The table lists the shear modulus, bulk modulus and minimum direct gap of 7 crystals with the zinc-blende structure, calculated with PBEsol+D3 in GPAW 26.7.0.

| crystal | shear modulus (GPa) | bulk modulus (GPa) | minimum direct gap (eV) |
|---|---|---|---|
| ZnO | 34 | 145 | 0.60 |
| GaAs | 42 | 74 | 0.51 |
| GaP | 50 | 90 | 1.79 |
| BeSe | 53 | 82 | 4.39 |
| SnC | 90 | 141 | 0.85 |
| GeC | 152 | 195 | 3.44 |
| SiC | 188 | 225 | 4.45 |

The minimum direct gap of SiC is the largest in the table, at 4.45 eV, and that of GaAs the smallest, at 0.51 eV. Where the shear modulus is higher, the minimum direct gap is mostly larger too. GaAs and ZnO run against this: GaAs has the higher shear modulus (42 GPa against 34 GPa), yet its minimum direct gap is smaller, 0.51 eV against 0.60 eV.